**Elastic constant C33 and transverse speed of sound for crystals that contain antimony**

I ran PET-OMAD-S calculations in UPET for 14 crystals that contain antimony, and the table gives the resulting elastic constant C33 and transverse speed of sound.

| crystal | structure | C33 (GPa) | transverse speed of sound (km/s) |
|---|---|---|---|
| Al2InSbP2 | P3m1 | 132 | 2.597 |
| Ag2Sb | R-3m | 128 | 1.513 |
| Al4SbAs3 | P3m1 | 126 | 2.844 |
| BaCaPd4Sb4 | I4/mmm | 125 | 1.801 |
| Al3SbAs2 | P3m1 | 121 | 2.889 |
| Al2SbAs | R3m | 112 | 2.792 |
| ZnSiSb2 | P3m1 | 101 | 1.945 |
| Ga3In4BSb8 | P3m1 | 99 | 1.927 |
| Ga4SbAs3 | I-42m | 93 | 2.613 |
| AlIn4Sb2As3 | R3m | 92 | 2.084 |
| Mg4ZnSb | R-3m | 79 | 2.699 |
| Li2NbSbSe6 | R-3 | 77 | 1.830 |
| SrMgCuSb2 | P3m1 | 68 | 1.629 |
| Ga3InSb4 | P-4m2 | 67 | 2.047 |

Ag2Sb shows the lowest transverse speed of sound (1.513 km/s), and Al3SbAs2 the highest (2.889 km/s). The elastic constant C33 and the transverse speed of sound vary largely independently of each other in these data. With elastic constants C33 of 126 GPa and 125 GPa, Al4SbAs3 and BaCaPd4Sb4 hardly differ in this respect, whereas their transverse speeds of sound of 2.844 km/s and 1.801 km/s do.